Crystals that contain magnesium: minimum direct gaps

Calculations with WC, run in GPAW, provide the minimum direct gaps of the 9 crystals that contain magnesium listed below. All calculations start from geometries that had been relaxed with PBEsol. Mean atomic masses are fixed by the chemical formula and therefore require no calculation.

```
crystal	structure	mean atomic mass (u)	minimum direct gap (eV)
MgCd2HgSe4	Cm	95.7	0.5
CaMg2Bi2	P-3m1	101.3	0.6
MgCdSe2	P-6m2	73.7	0.6
MgHgS2	P-4m2	72.3	1.0
Mg3Te2S	P-3m1	60.0	1.1
MgZnTe2	P3m1	86.2	1.3
CaMg2Sb2	P-3m1	66.4	1.4
MgZn2S3	P3m1	41.9	2.2
Mg2TiGeO6	R3	26.5	3.3
```

A higher mean atomic mass is usually accompanied by a smaller minimum direct gap in this table. Not every pair follows the trend. MgZnTe2, whose mean atomic mass is higher than that of MgHgS2 (86.2 u versus 72.3 u), has a minimum direct gap of 1.3 eV, which is larger than the 1.0 eV found for MgHgS2.